# Crystals of space group R-3, calculated shear modulus and elastic constant C11

Listed here are 8 crystals of space group R-3 with their shear modulus and elastic constant C11. I obtained every value from EAM calculations run in LAMMPS 22 Jul 2025.

| crystal | shear modulus (GPa) | C11 (GPa) |
|---|---|---|
| TaAl10Cu | 23.3 | 132 |
| Al6Ag | 26.2 | 126 |
| Ag6Au | 32.1 | 160 |
| TiTa6 | 62.6 | 269 |
| ZrTiTa12 | 63.3 | 272 |
| Ta3Ni4 | 71.4 | 290 |
| WMo6 | 129.4 | 445 |
| TaW6 | 142.6 | 484 |

- On the whole, the elastic constant C11 rises with the shear modulus, though not for every pair.
- Al6Ag and TaAl10Cu go against this: Al6Ag has the higher shear modulus of the two (26.2 GPa against 23.3 GPa), yet its elastic constant C11 is lower (126 GPa against 132 GPa).
- The elastic constant C11 ranges from 126 GPa for Al6Ag to 484 GPa for TaW6.